On the maximum shift of a host atom, density of states near the Fermi level and outward shift of the neighbours of germanium vacancies

We consider here 15 germanium vacancies, whose maximum shift of a host atom, density of states near the Fermi level and outward shift of the neighbours were computed with PBE in GPAW and are listed in the table that follows.

| crystal | crystal structure | defect | max. shift of a host atom (Å) | DOS within 0.4 eV of the Fermi level (states/eV per atom) | mean outward shift of neighbours (Å) |
|---|---|---|---|---|---|
| Ge2Sn | P-3m1 | Ge vacancy (next to 4 Ge), cell of 23 atoms | 0.6 | 0.322 | -0.373 |
| Si2GeSn | R3m | Ge vacancy, cell of 27 atoms | 0.5 | 0.218 | -0.397 |
| Ti2SiGe | Pmmm | Ge vacancy, cell of 31 atoms | 0.1 | 0.751 | -0.042 |
| Hf2Ge | I4/mcm | Ge vacancy, cell of 23 atoms | 0.0 | 0.563 | -0.023 |
| Si4Ge2SnC3 | P3m1 | Ge vacancy (3-fold site), cell of 29 atoms | 0.5 | 0.160 | -0.471 |
| NaAlGe | P4/nmm | Ge vacancy, cell of 23 atoms | 0.1 | 0.213 | -0.078 |
| Si4Ge11C | Pm | Ge vacancy (site 7 of 11), cell of 31 atoms | 0.8 | 0.076 | 0.291 |
| Ge5As3 | Pm-3m | Ge vacancy (next to 6 Ge), cell of 31 atoms | 0.2 | 0.442 | 0.151 |
| WSiGe | Fmm2 | Ge vacancy (next to 2 Ge, 3 Si and 5 W), cell of 26 atoms | 0.2 | 0.353 | -0.033 |
| Ge3C | R3m | Ge vacancy (next to 1 C), cell of 27 atoms | 0.5 | 0.183 | 0.088 |
| LaMn2Ge2 | I4/mmm | Ge vacancy, cell of 24 atoms | 0.1 | 0.819 | -0.035 |
| Si3Ge3SnC | R3m | Ge vacancy (site 3 of 3), cell of 31 atoms | 0.5 | 0.100 | -0.076 |
| SiGe2Sn | P3m1 | Ge vacancy (site 2 of 4), cell of 31 atoms | 0.3 | 0.213 | -0.252 |
| Ta10Si3Ge3 | Fmm2 | Ge vacancy (next to 1 Si and 8 Ta), cell of 31 atoms | 0.2 | 0.371 | -0.084 |
| Ge2SnPb2C | P3m1 | Ge vacancy (next to 4 Pb), cell of 23 atoms | 0.5 | 0.389 | -0.390 |

The density of states near the Fermi level and the maximum shift of a host atom broadly move in opposite directions: where the one is higher, the other is usually smaller. The tendency does not hold for the Ge vacancy in Ge2SnPb2C and the Ge vacancy in NaAlGe. Although the density of states near the Fermi level of the Ge vacancy in Ge2SnPb2C is higher (0.389 states/eV per atom as against 0.213 states/eV per atom), its maximum shift of a host atom of 0.5 Å is larger than the 0.1 Å of the Ge vacancy in NaAlGe. A similar departure is seen for the Ge vacancy in Ge2Sn relative to the Ge vacancy in Si4Ge2SnC3: with a density of states near the Fermi level of 0.322 states/eV per atom against 0.160 states/eV per atom, the Ge vacancy in Ge2Sn has the higher value, and yet its maximum shift of a host atom is larger, 0.6 Å compared with 0.5 Å for the Ge vacancy in Si4Ge2SnC3. If one separates the 5 crystals that contain carbon from the others, the mean density of states near the Fermi level is 0.182 states/eV per atom in the first group and 0.426 states/eV per atom in the second.